### Project table of crystals that contain bismuth with effective electron mass and band gap

We ran LDA calculations in GPAW on 6 crystals that contain bismuth and collected their effective electron mass and band gap in the table below. The crystal structures were relaxed beforehand with PBE+D3(BJ), not with the method used for these values. Unlike the other columns, the mean atomic mass is simply worked out from the formula.

```
crystal             mean atomic mass (u)  electron mass (mₑ)  band gap (eV)
BiPF10 (P-1)                          36               1.669           1.72
BiAsF10 (P4/m)                        39               1.128           2.21
Bi4SeS3Cl4 (Pm)                       96               0.442           1.55
Bi2SeSCl2 (Pmc2_1)                   100               0.392           1.54
ScBiSb2Te6 (Pm)                      126               0.387           0.52
Bi4Sb4Te6SeS5 (Pm)                   116               0.218           0.34
```

The effective electron mass ranges from 0.218 mₑ for Bi4Sb4Te6SeS5 up to 1.669 mₑ for BiPF10. Where the effective electron mass is larger, the mean atomic mass is usually lower. An exception to watch for is ScBiSb2Te6. Its effective electron mass of 0.387 mₑ is above the 0.218 mₑ of Bi4Sb4Te6SeS5, and still its mean atomic mass (126 u) is higher than that of Bi4Sb4Te6SeS5 (116 u). The 3 crystals that contain sulfur have a mean effective electron mass of 0.351 mₑ. The others average 1.061 mₑ.